The table below lists the density and mean nearest-neighbour distance of 14 crystals that contain platinum, as calculated with MACE-MPA-0 in MACE 0.3.16. Unlike the other columns, the mean atomic mass comes from the formula of each crystal rather than from the calculations.

<table>
<tr><th>crystal</th><th>structure</th><th>density (g/cm³)</th><th>mean atomic mass (u)</th><th>mean nearest-neighbour distance (Å)</th></tr>
<tr><td>PtIr</td><td>R-3m</td><td>21.56</td><td>193.65</td><td>2.763</td></tr>
<tr><td>Pt3Mo2</td><td>P-3m1</td><td>16.28</td><td>155.43</td><td>2.766</td></tr>
<tr><td>FeNi2Pt</td><td>Imma</td><td>12.13</td><td>92.08</td><td>2.601</td></tr>
<tr><td>Fe3PdPt</td><td>P4mm</td><td>11.44</td><td>93.81</td><td>2.621</td></tr>
<tr><td>PtO2</td><td>rutile</td><td>11.13</td><td>75.69</td><td>2.009</td></tr>
<tr><td>MnFe3NiPt</td><td>P4mm</td><td>10.74</td><td>79.37</td><td>2.528</td></tr>
<tr><td>SrPd4Pt</td><td>Cmmm</td><td>10.19</td><td>118.06</td><td>2.785</td></tr>
<tr><td>Zr2ZnPt</td><td>P4mm</td><td>9.81</td><td>110.73</td><td>2.824</td></tr>
<tr><td>PtRhO4</td><td>Pmmm</td><td>8.99</td><td>60.33</td><td>1.998</td></tr>
<tr><td>Co2NiPtO4</td><td>P2/m</td><td>8.50</td><td>54.45</td><td>1.938</td></tr>
<tr><td>PdPtSe4</td><td>P2_1/c</td><td>8.49</td><td>102.90</td><td>2.554</td></tr>
<tr><td>Ni3PtSi4</td><td>Amm2</td><td>8.14</td><td>60.44</td><td>2.360</td></tr>
<tr><td>Rb3PtO2</td><td>P4_2/mnm</td><td>5.17</td><td>80.58</td><td>2.402</td></tr>
<tr><td>K2PtH6</td><td>Fm-3m</td><td>3.44</td><td>31.04</td><td>1.931</td></tr>
</table>

Across the table, crystals with a larger mean nearest-neighbour distance mostly have a higher mean atomic mass as well, although the link is not strict. The comparison between Zr2ZnPt and PtIr departs from this pattern, since Zr2ZnPt has the larger mean nearest-neighbour distance, 2.824 Å against 2.763 Å, while its mean atomic mass is lower, 110.73 u against 193.65 u. With mean nearest-neighbour distance values of 2.763 Å and 2.785 Å, PtIr and SrPd4Pt are close in this respect, but their mean atomic mass values of 193.65 u and 118.06 u set them clearly apart.